## Table of maximum atomic spin moments for crystals of two elements

The 8 crystals of two elements in the table come with their maximum atomic spin moments. These are LDA results from SIESTA 5.4.2. The crystal structures were relaxed beforehand with rev-vdW-DF2. The mean atomic mass follows directly from each formula.

```
crystal  structure  max. spin moment of an atom (μB)  mean atomic mass (u)
FeI2     CdI2 type                              3.45                   103
CrTe2        P-3m1                              2.85                   102
FeTe          Cmme                              1.80                    92
CrBr3          R-3                              2.89                    73
NiCl2         R-3m                              1.39                    43
MnS2          Pa-3                              1.07                    40
MnS2         Fd-3m                              2.63                    40
MnS2          Pnnm                              0.90                    40
```

FeI2 has the largest maximum atomic spin moment here (3.45 μB). MnS2 (Pnnm) has the smallest (0.90 μB). A larger maximum atomic spin moment mostly goes with a higher mean atomic mass here. The tendency does not hold for MnS2 (Fd-3m) compared with NiCl2. MnS2 (Fd-3m) has the larger maximum atomic spin moment, 2.63 μB against 1.39 μB. Its mean atomic mass of 40 u is still lower than the 43 u of NiCl2. The 3 crystals that contain sulfur have a mean maximum atomic spin moment of 1.53 μB. The others average 2.48 μB. CrTe2 and CrBr3 have nearly the same maximum atomic spin moment, 2.85 μB and 2.89 μB. Their mean atomic mass differs clearly: 102 u against 73 u.